Comparison of sheets that contain tellurium by ionisation energy and electron affinity

Below are the ionisation energy and electron affinity of 6 sheets that contain tellurium, obtained from RPBE calculations in GPAW. Before these calculations, the geometries were relaxed with PBEsol.

| crystal | ionisation energy (eV) | electron affinity (eV) |
|---|---|---|
| CrSnTe3 | 4.684 | 4.462 |
| Sb2Te3 | 4.705 | 3.917 |
| CrGeTe3 | 4.756 | 4.473 |
| CrSiTe3 | 4.790 | 4.352 |
| Mo2TeS3 | 5.259 | 3.713 |
| ZrTe2O8 | 8.444 | 5.688 |

At the top of the electron affinity scale stands ZrTe2O8 with 5.688 eV, at the bottom Mo2TeS3 with 3.713 eV. Between the ionisation energy and the electron affinity of these crystals there is no clear connection.